This section turns to 8 crystals of two elements, whose minimum direct gap and volume per atom were computed with rev-vdW-DF2 as implemented in VASP and are listed in the table that follows. Unlike the other columns, the mean atomic mass is not calculated but simply follows from the formula of each crystal.

```
crystal,structure,minimum direct gap (eV),mean atomic mass (u),volume per atom (Å³)
MgC2,rutile,2.9,16.11,12.7
AlP,zinc blende,3.1,28.98,20.7
SeO2,Aea2,1.8,36.99,15.8
GaSe,P-6m2,0.7,74.35,24.9
PtS2,CdI2 type,0.7,86.40,18.1
GaI,C2/m,1.2,98.31,34.0
AuBr,P4_2/ncm,1.4,138.44,27.5
TlBr,CsCl type,1.8,142.14,31.3
```

In most cases, a crystal whose mean atomic mass is higher than that of another also has the larger volume per atom of the two, though some pairs depart from this pattern. An exception can be seen in SeO2 compared with AlP, since SeO2 has a higher mean atomic mass (36.99 u as opposed to 28.98 u) but a smaller volume per atom (15.8 Å³ as opposed to 20.7 Å³). Of all the crystals listed, GaI shows the largest volume per atom (34.0 Å³), while the smallest volume per atom belongs to MgC2 (12.7 Å³).